Listed are 10 point defects in crystals that contain aluminium with their outward shift of the neighbours and maximum shift of a host atom, as calculated with EAM in LAMMPS.

```
crystal    crystal structure                                                        defect  mean outward shift of neighbours (Å)  max. shift of a host atom (Å)
Al4Ni                   R-3m                    Al vacancy (3-fold site), cell of 34 atoms                                -0.054                          0.059
Al5Co2Ni3               Cmmm             Al-on-Ni antisite (site 1 of 2), cell of 40 atoms                                 0.096                          0.103
Al5Ni2              P6_3/mmc                    Ni vacancy (9-fold site), cell of 27 atoms                                -0.048                          0.114
Al6Cu                   C2/m                                  Cu vacancy, cell of 34 atoms                                -0.033                          0.077
AlCu6Ag7                  Pm    Ag vacancy (next to 8 Ag, 2 Al and 2 Cu), cell of 27 atoms                                -0.055                          0.106
Al3Ni                   Pmmm  Ni-on-Al antisite (next to 10 Al and 2 Ni), cell of 32 atoms                                -0.063                          0.095
MgAlAu2             P6_3/mmc                           Au-on-Al antisite, cell of 32 atoms                                -0.025                          0.026
Ta2Al5Ag              P4/mmm   Ta-on-Al antisite (next to 8 Al and 4 Ta), cell of 32 atoms                                -0.016                          0.158
Al3Cu2                  C2/m                           Al-on-Cu antisite, cell of 35 atoms                                 0.037                          0.099
AlAg                    P3m1                    Ag vacancy (site 3 of 4), cell of 31 atoms                                -0.042                          0.104
```

The largest outward shift of the neighbours is found for the Al-on-Ni antisite in Al5Co2Ni3 and the smallest outward shift of the neighbours for the Ni-on-Al antisite in Al3Ni, at 0.096 Å and -0.063 Å. There is no evident relation between the maximum shift of a host atom and the outward shift of the neighbours among the crystals listed.